Below are 17 crystals of three elements. For each one, unnamed-code calculations at the PBEsol level give the c-axis product of resistivity and mean free path, maximum zone-centre phonon frequency without LO shift and basal-plane phonon-limited resistivity at 300 K shown.

```
crystal	structure	c-axis product of resistivity and mean free path (×10⁻¹⁶ Ω m²)	max. phonon at Γ, no LO shift (cm⁻¹)	basal-plane phonon-limited resistivity at 300 K (μΩ cm)
Nb3AlRu2	P4/mmm	25.419	302.33	32.41
TaMoC2	P-3m1	9.286	666.72	36.46
LaRu2Ge2	I4/mmm	9.505	288.29	28.75
AlRh2W	P4/mmm	14.714	345.22	8.85
Hf3C2N	P-3m1	22.970	657.83	8.58
Ta3NbN2	P3m1	9.513	583.69	16.66
Zr2TiAl	P4/mmm	12.345	279.72	46.98
NbAl2Ru3	P4/mmm	12.085	371.18	9.78
LaZrN2	R-3m	12.824	534.73	15.57
NbRhIr2	P4/mmm	11.955	206.25	7.65
WSiGe	I4mm	34.811	369.78	18.95
LaCo2B2	I4/mmm	10.781	613.66	25.05
AlCu2Ag	P-3m1	11.352	322.34	5.64
Al3AuRu2	P4/mmm	24.720	419.15	6.11
Ta2NbN3	P-6	35.744	688.88	11.19
Ti2TaMo3	P4/mmm	5.353	259.79	22.03
Pd4SiGe	P4/mmm	6.838	368.41	8.28
```

The basal-plane phonon-limited resistivity at 300 K is highest for Zr2TiAl, at 46.98 μΩ cm, and lowest for AlCu2Ag, at 5.64 μΩ cm. Knowing the c-axis product of resistivity and mean free path of a crystal here tells you little about its basal-plane phonon-limited resistivity at 300 K.